Crystals that contain indium: volume per atom, formation energy and density

Here we look at 10 crystals that contain indium. Their volume per atom, formation energy and density were calculated with PBEsol, using VASP, and are given in the table. Unlike the other columns, the mean atomic mass is taken from the formula and not from the calculations.

| crystal | mean atomic mass (u) | volume per atom (Å³) | formation energy (eV/atom) | density (g/cm³) |
|---|---|---|---|---|
| AlGaInN3 (I4mm) | 42.26 | 10.865 | -0.35 | 6.458 |
| InAgB2C2 (P-3m1) | 44.72 | 10.961 | 0.38 | 6.775 |
| Sc2GaInN4 (Pmmm) | 41.31 | 11.172 | -0.98 | 6.140 |
| YAlInN3 (I4mm) | 45.45 | 12.046 | -0.84 | 6.266 |
| InAgO2 (R-3m) | 63.67 | 14.658 | -1.11 | 7.213 |
| GaInAsN (I2_12_12_1) | 68.37 | 18.384 | -0.14 | 6.175 |
| In2AsP (P4/mmm) | 83.88 | 21.510 | -0.03 | 6.476 |
| CaAl2In2 (Imm2) | 64.74 | 23.922 | -0.16 | 4.494 |
| In4Se3 (R-3m) | 99.46 | 25.407 | -0.38 | 6.500 |
| AlIn7Sb2As6 (Pm) | 95.24 | 29.057 | -0.16 | 5.442 |

When we compare the mean atomic mass with the volume per atom, we see that a higher mean atomic mass usually comes with a larger volume per atom. AlGaInN3 and Sc2GaInN4 depart from this pattern. The mean atomic mass is higher for AlGaInN3 (42.26 u) than for Sc2GaInN4 (41.31 u), yet the volume per atom of AlGaInN3, at 10.865 Å³, is smaller than the 11.172 Å³ found for Sc2GaInN4. Although InAgO2 and CaAl2In2 are very close in mean atomic mass, at 63.67 u and 64.74 u, their volumes per atom of 14.658 Å³ and 23.922 Å³ are far apart. For the 4 crystals in the table that contain nitrogen, the mean volume per atom comes to 13.117 Å³. For all the others it is 20.919 Å³. Looking at the volume per atom, the two ends are AlIn7Sb2As6 (29.057 Å³) and AlGaInN3 (10.865 Å³).